The table below lists the change in volume per atom and distance to the site's neighbours of 10 point defects in crystals that contain selenium, calculated with r2SCAN+D3(BJ) in GPAW.

| crystal | crystal structure | defect | change in volume (%) | mean distance to neighbours (Å) |
|---|---|---|---|---|
| GaIn3Se2S2 | P3m1 | 16.7% Ge | -1.0 | 2.408 |
| TiSnSe4 | P3m1 | As-doped, cell of 24 atoms | -1.3 | 2.556 |
| MoSeS | P-3m1 | As-doped, cell of 36 atoms | -0.5 | 2.513 |
| GaInTeSe | R3m | As-doped, cell of 28 atoms | -2.4 | 2.430 |
| MoSe2 | P6_3/mmc | 25% In | 5.1 | 2.689 |
| Ta2W2TeSe7 | Cm | I-doped, cell of 24 atoms | 1.7 | 2.794 |
| NbWSe2S2 | P-6m2 | Sb-doped, cell of 24 atoms | 2.4 | 2.883 |
| Mo4Se5S3 | P3m1 | W-doped, cell of 36 atoms | 0.0 | 2.464 |
| ZrSn3Se8 | P-3m1 | 6.25% I | 3.6 | 3.047 |
| Al4Se3S | P3m1 | Ge-doped, cell of 32 atoms | -1.2 | 2.489 |

On the whole, the distance to the site's neighbours follows the change in volume per atom. Where the change in volume per atom is larger, the distance to the site's neighbours is usually larger too. Not every pair follows it, however. For W-doped Mo4Se5S3 the change in volume per atom is 0.0 % and for As-doped TiSnSe4 it is -1.3 %, so W-doped Mo4Se5S3 has the larger change in volume per atom, but its distance to the site's neighbours of 2.464 Å is smaller than the 2.556 Å found for As-doped TiSnSe4.